We ran PET-OMat-S calculations in UPET for 13 films that contain platinum. The table gives the resulting surface energy and mean nearest-neighbour distance for each of them.

```
crystal            crystal structure    film  surface energy (J/m²)  mean nearest-neighbour distance (Å)
Al6Ni2CuPt(11-20)               P3m1   4.1 Å                   1.39                                 2.46
PtRu(11-20)                  WC type   5.5 Å                   2.29                                 2.56
Al3Ni2Pt(010)                   Cmmm  18.5 Å                   1.54                                 2.52
CuPt(110)                     P4/mmm   9.8 Å                   1.75                                 2.64
PdPt5Si3(100)                     C2  12.3 Å                   1.27                                 2.44
PtIrSiGe(010)                 P2_1/m   3.6 Å                   1.07                                 2.38
TiPt3(111)                Cu3Au type  11.3 Å                   1.61                                 2.71
Na2PtC2(11-20)                 P-3m1   4.5 Å                   0.39                                 1.90
TiPtSi2(100)                  Pmn2_1   8.1 Å                   1.13                                 2.52
HfPtSi2(010)                  Pmn2_1  17.1 Å                   1.61                                 2.55
Al5Ni2PtRu2(110)              P4/mmm   4.3 Å                   1.71                                 2.51
CoPt(110)                     P4/mmm  11.3 Å                   2.17                                 2.61
Co2PtSi6(10-10)                P-3m1   6.6 Å                   1.51                                 2.31
```

As a rule, though not without exceptions, a crystal with a larger mean nearest-neighbour distance in this table also has a higher surface energy. Compare TiPt3(111) with PtRu(11-20): the mean nearest-neighbour distance is larger for TiPt3(111) (2.71 Å against 2.56 Å), while the surface energy is lower (1.61 J/m² against 2.29 J/m²).